This table holds the band gap, Fermi velocity and volume per atom of 8 crystals that contain magnesium. The numbers come from PBE calculations run in Quantum ESPRESSO.

\begin{tabular}{lrrr}
\hline
crystal & band gap (eV) & mean Fermi velocity (×10⁵ m/s) & volume per atom (Å³) \\
\hline
MgNi (CsCl type) & 0.0 & 4.73 & 14.1 \\
MgAlIr2 (Heusler) & 0.0 & 9.48 & 14.2 \\
LiMg (CsCl type) & 0.0 & 9.19 & 20.2 \\
LiMg2Tl (Heusler) & 0.0 & 7.63 & 21.5 \\
MgCuPCl (Pmm2) & 0.0 & 4.45 & 22.7 \\
LaYMgOs (F-43m) & 0.0 & 4.22 & 23.9 \\
MgSnSb2 (R3m) & 0.0 & 3.42 & 35.7 \\
SrMg (CsCl type) & 0.0 & 4.70 & 36.7 \\
\hline
\end{tabular}

MgNi has the smallest volume per atom of all entries. SrMg has the largest volume per atom. Crystals with a larger volume per atom tend to have a lower Fermi velocity. Take LiMg and MgNi. The volume per atom of LiMg is larger (20.2 Å³ vs. 14.1 Å³), but its Fermi velocity is higher (9.19 ×10⁵ m/s vs. 4.73 ×10⁵ m/s). This goes against the trend.

Measured band gaps are usually larger than those from PBE. Measured volumes are usually slightly smaller than those from PBE. This makes the calculated densities slightly too low.